Calculations with r2SCAN-L, performed in VASP 6.6.1, provide the volume per atom and Fermi velocity of 16 crystals of three elements, which are shown in the table. Unlike the other columns, the mean atomic mass is not calculated but is fixed by the chemical formula.

```
crystal  structure  mean atomic mass (u)  volume per atom (Å³)  mean Fermi velocity (×10⁵ m/s)
HfTaC2        R-3m                 95.87                 11.76                             7.4
Ta2SiGe       Cmmm                115.65                 16.31                             7.4
ZrTaC2        R-3m                 74.05                 12.03                             7.2
CaCuO2      P4/mmm                 33.91                 11.73                             6.5
ZrNbC2        R-3m                 52.04                 12.10                             6.2
MnCo2Ge    Heusler                 61.36                 11.61                             5.0
MgScCu2    Heusler                 49.09                 16.00                             5.0
TaVC2         R-3m                 63.98                 10.17                             4.7
NbVC2         R-3m                 41.97                 10.17                             4.6
HfMo2N        Cmmm                 96.10                 14.62                             3.5
FeNiPt2     P4/mmm                126.17                 13.73                             3.5
Ti2NiW      P4/mmm                 84.57                 14.84                             3.3
Ti2CuW      P4/mmm                 85.78                 15.32                             3.2
CoNiO2        R-3m                 37.41                  9.56                             3.2
CaCrO2      P4/mmm                 31.02                 11.99                             2.5
Co2ReGe    Heusler                 94.18                 12.83                             2.4
```

The crystals HfTaC2 and Co2ReGe have nearly the same mean atomic mass (95.87 u and 94.18 u), but clearly different values of Fermi velocity (7.4 ×10⁵ m/s and 2.4 ×10⁵ m/s). Sorting the crystals by mean atomic mass reveals no consistent pattern in their Fermi velocity. Averaged over the 4 crystals that contain tantalum, the Fermi velocity is 6.7 ×10⁵ m/s. For the remaining crystals the mean is 4.1 ×10⁵ m/s.